Crystals of space group R-3m that contain palladium compared by basal-plane product of resistivity and mean free path and volume per atom

The table below lists 8 crystals of space group R-3m that contain palladium with their basal-plane product of resistivity and mean free path and volume per atom, all calculated with PBEsol in GPAW 26.7.0.

```
crystal  basal-plane product of resistivity and mean free path (×10⁻¹⁶ Ω m²)  volume per atom (Å³)
PdPt                                                                    4.05                  14.8
AuPd                                                                    7.92                  15.9
PdRh                                                                    4.02                  14.1
AgPd                                                                    7.59                  15.5
PdRhO2                                                                 17.16                  12.0
CoPdO2                                                                 15.18                  10.2
PdRuO2                                                                  5.93                  11.2
CuPd                                                                    6.93                  13.2
```

- Comparing the basal-plane product of resistivity and mean free path with the volume per atom across the table shows no clear pattern.
- Looking at the basal-plane product of resistivity and mean free path, PdRhO2 comes out on top with 17.16 ×10⁻¹⁶ Ω m², and PdRh comes last with 4.02 ×10⁻¹⁶ Ω m².
- The 3 crystals that contain oxygen have a mean basal-plane product of resistivity and mean free path of 12.76 ×10⁻¹⁶ Ω m², compared with 6.10 ×10⁻¹⁶ Ω m² for the others.
- Going down the group in the series CuPd 6.93 ×10⁻¹⁶ Ω m², AgPd 7.59 ×10⁻¹⁶ Ω m², AuPd 7.92 ×10⁻¹⁶ Ω m², the basal-plane product of resistivity and mean free path increases at every step.